We report the ionisation energy, minimum direct gap and electron affinity of 10 films that contain fluorine. Each value was calculated with HSEsol, as implemented in VASP. The crystal structures had been relaxed with PBEsol before these calculations.

| crystal | crystal structure | film | ionisation energy (eV) | minimum direct gap (eV) | electron affinity (eV) |
|---|---|---|---|---|---|
| CaF2(010) | – | 7 Å, F at the surface | 9.497 | 8.5 | 1.063 |
| SrF2(111) | fluorite | 6.7 Å | 9.347 | 8.3 | 1.111 |
| Ca2ClF3(010) | – | 7 Å, Cl at the surface | 9.097 | 7.5 | 1.625 |
| Ca2BrF3(010) | – | 7 Å, Br at the surface | 8.433 | 6.5 | 1.963 |
| SrCdF4(11-20) | R-3m | 7.9 Å | 8.182 | 6.3 | 2.140 |
| PbF2(001) | P2_12_12_1 | 16.1 Å | 7.480 | 5.5 | 2.144 |
| SnF2(001) | P2_12_12_1 | 16.3 Å | 6.324 | 4.8 | 2.067 |
| NaAgH2F4(010) | C2/m | 8.8 Å | 7.218 | 4.7 | 2.549 |
| Ca6Pb4S5F10(11-20) | – | 10 Å, Pb at the surface | 5.526 | 3.2 | 2.458 |
| Sr2Zn2AsPF2(100) | – | 8 Å, P at the surface | 4.020 | 1.8 | 2.209 |

Values of the electron affinity lie between 1.063 eV, for CaF2(010), and 2.549 eV, for NaAgH2F4(010). The minimum direct gap mostly decreases as the electron affinity increases. Compared with Sr2Zn2AsPF2(100), NaAgH2F4(010) has a larger electron affinity (2.549 eV against 2.209 eV) but a larger minimum direct gap (4.7 eV against 1.8 eV), contrary to the trend.